**Effective electron mass and longitudinal speed of sound across crystals of space group Cm**

For 6 crystals of space group Cm, the effective electron mass and longitudinal speed of sound below were calculated with PBEsol in the unnamed plane-wave code.

```
crystal,electron mass (mₑ),longitudinal speed of sound (km/s)
Sc3AlBN5,0.54,8.94
ScInO3,0.33,6.03
MgZn4S2O3,0.17,5.77
AlIn5As2P4,0.05,4.77
AlGaInAs3,0.04,4.77
In4Te5S,0.09,2.62
```

The effective electron mass ranges from 0.04 mₑ for AlGaInAs3 to 0.54 mₑ for Sc3AlBN5. Where the longitudinal speed of sound is higher, the effective electron mass is mostly larger as well. Compare AlGaInAs3 and In4Te5S: the longitudinal speed of sound is 4.77 km/s against 2.62 km/s, the effective electron mass 0.04 mₑ against 0.09 mₑ, so AlGaInAs3 combines a higher longitudinal speed of sound with an effective electron mass that is smaller.